Table of effective electron mass and minimum direct gap: crystals that contain potassium

Below are the effective electron mass and minimum direct gap of 8 crystals that contain potassium, as calculated using LAK in VASP. The geometries used here are those obtained from an earlier relaxation with r2SCAN. The mean atomic mass is not a calculated result: it follows directly from the chemical formula.

```
crystal    structure  mean atomic mass (u)  electron mass (mₑ)  minimum direct gap (eV)
K2PO3F          Pnma                 25.17               0.516                    5.141
K2NbSbO6        Pmm2                 38.89               0.271                    2.469
KLaZr2O6       I-42m                 45.64               3.764                    4.355
KYS2            R-3m                 48.03               0.585                    3.660
KLiTa2O6         R3m                 50.39               1.379                    2.268
KSn2BiO6       Fm-3m                 58.15               0.306                    1.791
K2AuSbCl6      Fm-3m                 60.96               0.281                    1.846
K2GeBr6       P2_1/c                 70.03               0.542                    1.610
```

Of the crystals listed, K2PO3F has the largest minimum direct gap (5.141 eV) and K2GeBr6 the smallest (1.610 eV). Broadly, minimum direct gap and mean atomic mass move in opposite directions: where the minimum direct gap is larger, the mean atomic mass is usually lower. Compare KLaZr2O6 with K2NbSbO6: minimum direct gap 4.355 eV against 2.469 eV, mean atomic mass 45.64 u against 38.89 u. Here the larger minimum direct gap comes with a higher mean atomic mass, contrary to the tendency.

These results say nothing about whether every crystal listed can be synthesised. Some are known only from calculation.